Using PET-OMat-S as implemented in UPET 0.3.1, we computed the change in volume per atom and distance to the site's neighbours of 9 point defects in crystals that contain zinc. The table below summarizes these values.

```
crystal      crystal structure                                                             defect  change in volume (%)  mean distance to neighbours (Å)
MgZn3O4                   Pmm2                                                            6.25% N                  0.31                            1.984
ZnS                zinc blende                                                              25% P                  0.61                            2.338
CdZnS2                    P3m1                                                           12.5% Au                 -0.83                            2.490
NaZnP                   P4/nmm  Ga-doped, +3% biaxial strain in the (001) plane, cell of 24 atoms                  0.13                            2.511
Mg2Zn2TeSe3               Fmm2                                                           12.5% Ga                  0.78                            2.587
Zn2SeS                  P6_3mc                                                            12.5% P                  0.44                            2.301
ZnO                   P4_2/mnm                                                             25% Cu                 -0.90                            2.005
LiZnSb                  P4/nmm                  12.5% Ge, +0.5% biaxial strain in the (100) plane                 -2.03                            2.731
ZnCu                      R-3m                                         Mg-doped, cell of 32 atoms                  1.02                            2.687
```

The values of the change in volume per atom span from -2.03 %, found for LiZnSb with 12.5% Ge, to 1.02 %, found for Mg-doped ZnCu. Across these crystals, knowing the change in volume per atom says little about the distance to the site's neighbours.